## Calculated density and volume per atom of crystals of space group Pm

We calculated the density and volume per atom of 11 crystals of space group Pm with PET-OMat-S, using UPET, and collected the results in this table. No calculation is needed for the mean atomic mass, since the formula fixes it.

\begin{tabular}{lrrr}
\hline
crystal & density (g/cm³) & volume per atom (Å³) & mean atomic mass (u) \\
\hline
Si5GeN8 & 3.52 & 10.946 & 23.2 \\
ZrTiSiGe & 5.86 & 16.992 & 60.0 \\
Sc3Al3GaBN8 & 3.62 & 11.720 & 25.5 \\
Ti5NiPd2Si8 & 5.24 & 14.567 & 46.0 \\
SiSn & 4.39 & 27.779 & 73.4 \\
Zr2TiWSi4 & 6.80 & 16.062 & 65.8 \\
AlIn3As2N2 & 5.80 & 19.652 & 68.7 \\
Cd4TeSeS2 & 5.07 & 29.513 & 90.0 \\
In2Ag3Au & 10.63 & 19.532 & 125.0 \\
NiCu3Sb3As5 & 6.96 & 19.665 & 82.4 \\
Ni2PdPtSi4 & 8.04 & 13.718 & 66.4 \\
\hline
\end{tabular}

- Cd4TeSeS2 comes out on top for volume per atom with 29.513 Å³, while Si5GeN8 sits at the bottom with 10.946 Å³.
- The mean atomic mass and the volume per atom mostly move together, so a higher mean atomic mass usually means a larger volume per atom.
- In2Ag3Au doesn't follow this tendency: its mean atomic mass is higher than that of SiSn (125.0 u against 73.4 u), yet its volume per atom is smaller (19.532 Å³ against 27.779 Å³).
- On average, the volume per atom is 14.106 Å³ for the 3 crystals that contain nitrogen and 19.729 Å³ for the rest.

Whether every one of these crystals can be made is not something these calculations show. A few exist only on paper.